Listed here are 17 films with (010) faces together with their density of states near the Fermi level and work function, each obtained from an r2SCAN calculation in VASP. Structural relaxation had been done earlier, with PBEsol.

```
crystal	crystal structure	film	DOS within 0.2 eV of the Fermi level (states/eV per atom)	work function (eV)
ZrTiN2(010)	Pmmn	8.8 Å	0.4	2.25
LaAu(010)	Cmcm	17.0 Å	0.8	2.71
Ca2GeSn(010)	–	9 Å, Ca at the surface	0.6	3.54
Ca2CuO3(010)	Immm	5.7 Å	0.3	3.73
In2AuSn2(010)	Fmm2	9.7 Å	0.4	4.17
NiRuGe2(010)	Pmc2_1	6.2 Å	0.5	4.22
TiNi(010)	–	10 Å, Ni at the surface	0.9	4.35
Fe2Co2NiPt(010)	Amm2	7.3 Å	0.7	4.61
Pd7Se2(010)	P2_1/c	5.3 Å	0.8	4.72
PtGe2(010)	Pnnm	6.2 Å	0.5	4.75
PdSi(010)	Pnma	8.6 Å	0.4	4.76
Ta2WMo2(010)	Fmmm	9.1 Å	0.7	4.78
TiNiS2(010)	Imm2	5.6 Å	1.1	4.82
AuSe(010)	C2/m	5.6 Å	0.4	4.85
FeCo(010)	Cmme	7.9 Å	0.7	4.90
NaO2(010)	–	8 Å, O at the surface	1.0	5.05
MoSi2C3(010)	Imm2	14.4 Å	0.3	5.23
```

Among these crystals, MoSi2C3(010) has the largest work function, at 5.23 eV, and ZrTiN2(010) the smallest, at 2.25 eV. No clear connection between the work function and the density of states near the Fermi level can be seen among these crystals. Although their work functions are close (4.72 eV for Pd7Se2(010), 4.76 eV for PdSi(010)), the densities of states near the Fermi level of Pd7Se2(010) and PdSi(010) differ clearly: 0.8 states/eV per atom against 0.4 states/eV per atom.